Calculated elastic constant C33 and bulk modulus for crystals of space group P3m1

For 11 crystals of space group P3m1 I give here the elastic constant C33 and bulk modulus. The values come from my own calculations with SevenNet-0+D3(BJ), run in SevenNet.

| crystal | C33 (GPa) | bulk modulus (GPa) |
|---|---|---|
| TiSnS4 | 36.3 | 38 |
| Ga2In2TeSe3 | 37.8 | 28 |
| Sn3Se5S | 42.9 | 40 |
| BaInAs | 43.9 | 35 |
| Ga7InS8 | 44.6 | 33 |
| Bi5SbSe6 | 47.9 | 42 |
| MgZnCd2Se4 | 85.4 | 50 |
| MgZnCd2S4 | 103.3 | 61 |
| AlGa3Sb2As2 | 105.4 | 55 |
| Al3SbAs2 | 111.6 | 63 |
| MgZnCd2O4 | 183.0 | 108 |

The bulk modulus ranges from 28 GPa for Ga2In2TeSe3 to 108 GPa for MgZnCd2O4. A higher elastic constant C33 mostly goes with a higher bulk modulus in this table. The tendency does not hold for Ga7InS8 and TiSnS4: with 44.6 GPa the elastic constant C33 of Ga7InS8 is higher than the 36.3 GPa of TiSnS4, while the bulk modulus of Ga7InS8, 33 GPa, is lower than that of TiSnS4, 38 GPa. Averaged over the 3 crystals that contain cadmium, the bulk modulus comes to 73 GPa, against 42 GPa for the rest.